## Results for crystals of two elements: shear modulus and elastic constant C44

This table gathers calculated values of the shear modulus and elastic constant C44 for 14 crystals of two elements. All of them come from PET-OMat-S calculations run in UPET 0.3.1.

```
crystal              shear modulus (GPa)  C44 (GPa)
ScIr2 (cubic Laves)                   96        118
SiGe (zinc blende)                    53         65
PdRu4 (P-3m1)                        128         93
GaRu3 (I4/mmm)                        67        103
CuRu (CsCl type)                      68        163
RuW7 (P-4m2)                         109         82
NiPd (I4_1/amd)                       55         81
GeO2 (P3_221)                         28         35
Ta2Nb (P-3m1)                         30         34
ErZn (CsCl type)                      33         41
SiO2 (P3_121)                         43         54
Si9Ge (I-4)                           59         71
MnFe2 (P-3m1)                         76         68
HgTe (wurtzite)                       13         11
```

Comparing the columns shows that a higher elastic constant C44 mostly accompanies a higher shear modulus, even if the pattern has exceptions. The tendency does not hold for PdRu4 and CuRu. Here the crystal with the higher shear modulus is PdRu4 (128 GPa against 68 GPa), but the elastic constant C44 of PdRu4 (93 GPa) is lower than that of CuRu (163 GPa).

The highest shear modulus in this set belongs to PdRu4 (128 GPa), and the lowest shear modulus belongs to HgTe (13 GPa). Averaged over the 4 crystals that contain ruthenium, the shear modulus is 93 GPa. For the rest of the table the mean is 49 GPa.